Results for antimony vacancies in crystals that contain antimony: maximum shift of a host atom and outward shift of the neighbours

We calculated the maximum shift of a host atom and outward shift of the neighbours of 12 antimony vacancies in crystals that contain antimony. The calculations used PBEsol and were run in VASP.

| crystal | crystal structure | defect | max. shift of a host atom (Å) | mean outward shift of neighbours (Å) |
|---|---|---|---|---|
| GaInBiSb | R3m | Sb vacancy, cell of 27 atoms | 3.0 | −0.748 |
| Al2Ga3Sb4As | R3m | Sb vacancy (site 3 of 4), cell of 29 atoms | 1.3 | −0.333 |
| Ga2InSb3 | Cm | Sb vacancy (site 3 of 6), cell of 23 atoms | 0.8 | −0.334 |
| Ga4SbAsP2 | I-4 | Sb vacancy, cell of 31 atoms | 0.8 | −0.250 |
| In4SbAs2P | Pmm2 | Sb vacancy, cell of 31 atoms | 0.7 | −0.281 |
| K2AgBiSb2 | P-4m2 | Sb vacancy, cell of 23 atoms | 0.7 | −0.088 |
| Al3Ga2Sb2As3 | R3m | Sb vacancy (next to 4 Al), cell of 29 atoms | 0.6 | −0.472 |
| Ga3Sb2P | P3m1 | Sb vacancy (site 2 of 2), cell of 23 atoms | 0.5 | −0.309 |
| FeSbO3 | R3m | Sb vacancy, cell of 29 atoms | 0.3 | 0.138 |
| B3Sb2P | P3m1 | Sb vacancy (site 1 of 2), +1% biaxial strain in the (0001) plane, cell of 53 atoms | 0.2 | 0.037 |
| TlSbPBr | R3m | Sb vacancy, cell of 27 atoms | 0.1 | 0.092 |
| La2Sb | I4/mmm | Sb vacancy, cell of 29 atoms | 0.1 | 0.022 |

The outward shift of the neighbours and the maximum shift of a host atom tend to move in opposite directions. A larger outward shift of the neighbours usually comes with a smaller maximum shift of a host atom. Compare the Sb vacancy in Ga4SbAsP2 with the Sb vacancy in Al3Ga2Sb2As3. The outward shift of the neighbours is −0.250 Å for the Sb vacancy in Ga4SbAsP2 and −0.472 Å for the Sb vacancy in Al3Ga2Sb2As3. The maximum shift of a host atom is 0.8 Å for the Sb vacancy in Ga4SbAsP2 and 0.6 Å for the Sb vacancy in Al3Ga2Sb2As3, so it is larger for the crystal with the larger outward shift of the neighbours. The 3 crystals that contain indium have a mean maximum shift of a host atom of 1.5 Å. The others have a mean of 0.5 Å.